All density, density of states near the Fermi level and formation energy values for the 10 crystals that contain silicon below were calculated in VASP at the PBEsol level.

| crystal | structure | density (g/cm³) | DOS within 0.2 eV of the Fermi level (states/eV per atom) | formation energy (eV/atom) |
|---|---|---|---|---|
| TiTaMoSi6 | P2 | 6.602 | 0.326 | -0.6141 |
| Pd2Pt2SiGe | Pmmm | 12.364 | 0.304 | -0.5728 |
| ZrTi2NbSi4 | Cmmm | 5.288 | 0.575 | -0.5603 |
| ZrTa3Si3Ge | Pm | 10.390 | 0.529 | -0.5089 |
| CoNiPdSi6 | Imm2 | 5.313 | 0.171 | -0.4589 |
| NbSiC | P4/nmm | 6.214 | 0.457 | -0.1600 |
| Ag3Pt3Si2 | Pmmm | 13.262 | 0.514 | -0.1096 |
| Au3Pd2Si3Bi2 | P2/m | 11.267 | 0.320 | -0.0751 |
| W2SiC | P-6m2 | 13.609 | 0.324 | -0.0496 |
| Si4Ge5Pb | R3m | 4.935 | 0.130 | 0.1266 |

Within this set, knowing the density of a crystal says little about its density of states near the Fermi level. Among the entries, W2SiC has the highest density at 13.609 g/cm³, while Si4Ge5Pb has the lowest, at 4.935 g/cm³. ZrTi2NbSi4 and CoNiPdSi6 have nearly the same density, 5.288 g/cm³ and 5.313 g/cm³, but clearly different values of the density of states near the Fermi level, 0.575 states/eV per atom and 0.171 states/eV per atom.